## Calculated density of states near the Fermi level and degree of spin polarisation near the Fermi level of crystals that contain nickel

Below are the density of states near the Fermi level and degree of spin polarisation near the Fermi level of 11 crystals that contain nickel. These were computed, not measured. We used PBEsol as run in CP2K.

| crystal | structure | DOS within 0.2 eV of the Fermi level (states/eV per atom) | degree of spin polarisation (%) |
|---|---|---|---|
| Mn3Ni2Pt | Cmmm | 0.54 | 33.74 |
| HfCoNiSi2 | I-4m2 | 0.58 | 7.40 |
| Co6NiPt | P-6m2 | 0.64 | 50.23 |
| MnFeCoNi5 | Pmm2 | 0.72 | 24.54 |
| Fe2Ni | cubic Laves | 0.81 | 25.34 |
| Fe2Ni | CdI2 type | 0.92 | 55.15 |
| MnNi3 | Cu3Au type | 0.97 | 7.45 |
| CoNi2Cu | R-3m | 1.03 | 67.48 |
| Co2Ni5Pt | Cmmm | 1.40 | 76.92 |
| NiPt | R-3m | 1.43 | 65.96 |
| Ni2Pd | Immm | 1.57 | 80.43 |

Density of states near the Fermi level and degree of spin polarisation near the Fermi level tended to rise together. A higher density of states near the Fermi level usually came with a higher degree of spin polarisation near the Fermi level. The tendency failed for MnNi3 and Co6NiPt. MnNi3 had a higher density of states near the Fermi level (0.97 states/eV per atom against 0.64 states/eV per atom). But its degree of spin polarisation near the Fermi level of 7.45 % was lower than the 50.23 % of Co6NiPt.